## Table of surface energy and band gap for films with (110) faces that contain arsenic

The table below lists the surface energy and band gap of 11 films with (110) faces that contain arsenic. All values were calculated with PBE in VASP 6.6.1.

| crystal | crystal structure | film | surface energy (J/m²) | band gap (eV) |
|---|---|---|---|---|
| MoAsP(110) | Cmc2_1 | 12.4 Å | 1.61 | 0.0 |
| Sc2Ta2GaAs(110) | F222 | 6.8 Å | 1.78 | 0.0 |
| Na2LiGaAs2(110) | Cmce | 4.6 Å | 0.50 | 0.8 |
| Mo5As4(110) | I4/m | 13.7 Å | 0.95 | 0.0 |
| RuOsAs4(110) | P2/m | 10.6 Å | 1.26 | 0.0 |
| In2AsP(110) | I-42d | 4.3 Å | 0.40 | 1.7 |
| NiAs2(110) | fluorite | 8.3 Å | 0.55 | 0.0 |
| LaIr2As2(110) | P4/nmm | 8.7 Å | 0.92 | 0.0 |
| Ga2AsP(110) | Pmc2_1 | 10.3 Å | 0.54 | 1.2 |
| CdSiAs2(110) | I-42d | 6.3 Å | 0.52 | 0.5 |
| GaAs(110) | zinc blende | 6.1 Å | 0.60 | 0.4 |

The surface energy ranges from 0.40 J/m² for In2AsP(110) to 1.78 J/m² for Sc2Ta2GaAs(110). Where the band gap is larger, the surface energy is usually lower. The tendency does not hold for Ga2AsP(110) and Na2LiGaAs2(110). Although the band gap is larger for Ga2AsP(110), at 1.2 eV compared with 0.8 eV, its surface energy of 0.54 J/m² is higher than the 0.50 J/m² of Na2LiGaAs2(110).